Effective hole mass and refractive index of crystals of space group P3m1

Below are the effective hole mass and refractive index of 9 crystals of space group P3m1. All values come from PBE calculations run in VASP.

| crystal | hole mass (mₑ) | long-wavelength refractive index |
|---|---|---|
| LiYSO | 0.862 | 2.1 |
| YScO3 | 0.917 | 2.2 |
| La2YAlO6 | 3.242 | 2.2 |
| Mg3TeSeS | 0.468 | 2.2 |
| MgCdS2 | 0.535 | 2.2 |
| LiYSeO | 0.605 | 2.2 |
| LuBiO3 | 0.526 | 2.5 |
| Zn2CdS3 | 0.397 | 2.5 |
| AlBPN | 0.396 | 2.7 |

Of all entries, La2YAlO6 has the largest effective hole mass (3.242 mₑ) and AlBPN the smallest (0.396 mₑ). Crystals with a larger effective hole mass mostly have a lower refractive index. La2YAlO6 departs from this pattern relative to LiYSO. Its effective hole mass is larger, 3.242 mₑ against 0.862 mₑ, while its refractive index is higher, 2.2 against 2.1. The mean effective hole mass is 1.407 mₑ for the 4 crystals that contain yttrium and 0.464 mₑ for the others.